The following data cover 7 crystals of space group R3 that contain oxygen. Their band gaps were calculated with PBE, using FLEUR. The mean atomic mass requires no calculation, being determined by the formula.

```
crystal,mean atomic mass (u),band gap (eV)
Al2GaInO6,33,2.960
ScAlGaBiO6,45,3.076
LiTi2SbO6,32,2.240
LuGa2InO6,53,2.142
FeRuBi2O6,67,0.000
Ti2RuBiO6,50,0.000
TiIn3O6,49,0.000
```

Averaged over the 3 crystals that contain gallium, the band gap is 2.726 eV. For the others the mean is 0.560 eV. On the whole, a higher mean atomic mass goes with a smaller band gap. ScAlGaBiO6 is an exception: its mean atomic mass is higher than that of LiTi2SbO6 (45 u against 32 u), yet its band gap is larger (3.076 eV against 2.240 eV). Calculations with PBE generally underestimate band gaps relative to measurement. These results say nothing about whether each crystal can be synthesised, and some of the structures exist only in theory.